## Table of crystals that contain zirconium with their computed density of states near the Fermi level, volume per atom and formation energy

What you see in the table are the density of states near the Fermi level, volume per atom and formation energy of 16 crystals that contain zirconium, calculated with PBEsol using VASP 6.6.1. These results say nothing about whether every crystal here can be made. Some are known only on paper.

```
crystal,DOS within 0.2 eV of the Fermi level (states/eV per atom),volume per atom (Å³),formation energy (eV/atom)
YZr2InN4 (Cmmm),0.23,12.537,-1.3186
Zr2TlC (P6_3/mmc),0.29,18.071,-0.7350
Zr5As3C2 (R-3m),0.33,16.749,-0.9956
Zr2HfNb2N5 (I4mm),0.34,11.179,-1.6737
ZrNbSi2N4 (Cmmm),0.39,10.652,-0.5759
ZrTiN2 (C2/m),0.40,10.659,-1.8967
ZrSiS4 (R-3m),0.45,17.208,-0.6370
ZrTiSiGe (Pmmm),0.53,16.520,-0.5901
ZrCoSi4 (Amm2),0.55,13.919,-0.4182
Zr2NbTe6 (C2/m),0.55,27.159,-0.7265
Zr3Ta2C5 (P-6m2),0.55,12.408,-0.1995
ZrTaSi2 (R-3m),0.58,17.763,-0.4330
Zr2Nb2CN (P4mm),0.69,14.754,-0.7291
ZrAlTlAs2 (P-4m2),0.75,26.282,-0.2083
ZrFePb (Ima2),0.79,18.462,0.0156
ZrNb2C (P6_3/mmc),1.01,15.951,-0.3338
```

The formation energy spans from -1.8967 eV/atom for ZrTiN2 up to 0.0156 eV/atom for ZrFePb. In general, a higher formation energy comes with a higher density of states near the Fermi level in this table, with some exceptions.

One pair that breaks the pattern is Zr2TlC and ZrTiN2. The formation energy of Zr2TlC is -0.7350 eV/atom and that of ZrTiN2 is -1.8967 eV/atom, yet the density of states near the Fermi level of Zr2TlC, 0.29 states/eV per atom, is lower than the 0.40 states/eV per atom of ZrTiN2. Zr2TlC (-0.7350 eV/atom) and Zr2Nb2CN (-0.7291 eV/atom) are close in formation energy. In density of states near the Fermi level they are clearly apart, at 0.29 states/eV per atom and 0.69 states/eV per atom.